# Crystals of space group I-4m2 that contain chlorine: formation energy and band gap

Each row of the table is one of 9 crystals of space group I-4m2 that contain chlorine. The columns give the formation energy and band gap from PBEsol calculations. Quantum ESPRESSO 7.5 was used for all of them.

<table>
<tr><th>crystal</th><th>formation energy (eV/atom)</th><th>band gap (eV)</th></tr>
<tr><td>HfBN2Cl</td><td>-1.2674</td><td>2.937</td></tr>
<tr><td>ZrBN2Cl</td><td>-1.2349</td><td>2.570</td></tr>
<tr><td>Mg4PNCl2</td><td>-1.0409</td><td>1.561</td></tr>
<tr><td>Mg4AsNCl2</td><td>-1.0083</td><td>1.185</td></tr>
<tr><td>Mg4SbNCl2</td><td>-0.8701</td><td>0.520</td></tr>
<tr><td>Cu2AgCl3</td><td>-0.4078</td><td>0.287</td></tr>
<tr><td>ZrAsN2Cl</td><td>-0.3840</td><td>0.000</td></tr>
<tr><td>ZrVN2Cl</td><td>-0.9735</td><td>0.000</td></tr>
<tr><td>Au4NCl</td><td>0.5835</td><td>0.000</td></tr>
</table>

In Mg4PNCl2 1.561 eV, Mg4AsNCl2 1.185 eV, Mg4SbNCl2 0.520 eV, one element moves down its group. At each step the band gap decreases. Crystals with a larger band gap mostly have a lower formation energy. This is a tendency, not a strict rule. One exception is Cu2AgCl3 against ZrVN2Cl. Cu2AgCl3 has the larger band gap (0.287 eV against 0.000 eV). Yet its formation energy is higher: -0.4078 eV/atom against -0.9735 eV/atom.

Band gaps calculated with PBEsol are usually smaller than measured ones.